### Calculated lattice parameter a, band gap and minimum optical phonon frequency for crystals of space group P-6m2 that contain nitrogen

Using GPAW and PBE+D3(BJ), I worked out the lattice parameter a, band gap and minimum optical phonon frequency of 6 crystals of space group P-6m2 that contain nitrogen. The results are gathered in the table. No calculation lies behind the mean atomic mass. The formula fixes it.

| crystal | a (Å) | band gap (eV) | min. optical phonon at Γ (cm⁻¹) | mean atomic mass (u) |
|---|---|---|---|---|
| B4SbN3 | 2.983 | 0.000 | -600.20 | 26 |
| B4AsN3 | 2.808 | 0.394 | -537.18 | 20 |
| B4PN3 | 2.724 | 0.300 | -494.53 | 15 |
| AlBSbN | 3.460 | 0.000 | -255.36 | 43 |
| B2PN | 2.915 | 0.441 | -233.08 | 17 |
| Al2B2AsPN2 | 3.211 | 0.000 | -106.85 | 26 |

Crystals with a larger band gap mostly turn out to have a lower mean atomic mass. The rule does not hold for B4AsN3 compared with B4PN3. Its band gap is larger (0.394 eV versus 0.300 eV), but its mean atomic mass is higher (20 u versus 15 u). Here only one element changes, going down a group, and the band gap shows no steady trend: B4PN3 0.300 eV, B4AsN3 0.394 eV, B4SbN3 0.000 eV. Where the table shows a negative phonon frequency, the value is in fact imaginary, which signals that the structure cannot remain stable in this form.